# Table of maximum atomic spin moments for crystals of space group Pbcm

We calculated the maximum atomic spin moments of 13 crystals of space group Pbcm. The method was PBE, and the program was VASP. The results are in the table. The mean atomic mass in the table followed directly from each formula.

```
crystal,max. spin moment of an atom (μB),mean atomic mass (u)
VFe2Si2,1.48,43.8
ScFe2Ge2,1.98,60.4
TaCo2Ge2,0.00,88.8
ScCo2Ge2,0.00,61.6
SrGaCo,0.10,72.1
MnFeCoSn2,3.65,81.4
LaVSb3,1.27,111.0
HfFeSb3,1.27,119.9
Y3Ni2SiGe,0.00,69.3
V3Ga2In,1.11,67.8
Y3Mn2Sn2,3.08,87.7
LaCrSb3,2.59,111.2
Lu2MnAl,3.10,108.0
```

In these crystals, the maximum atomic spin moment did not follow the mean atomic mass in any clear way. The 3 crystals that contain manganese had a mean maximum atomic spin moment of 3.28 μB. The others averaged 0.98 μB. Compare ScFe2Ge2 with ScCo2Ge2. Their mean atomic mass values were close, 60.4 u and 61.6 u. Their maximum atomic spin moment values, 1.98 μB and 0.00 μB, were clearly apart.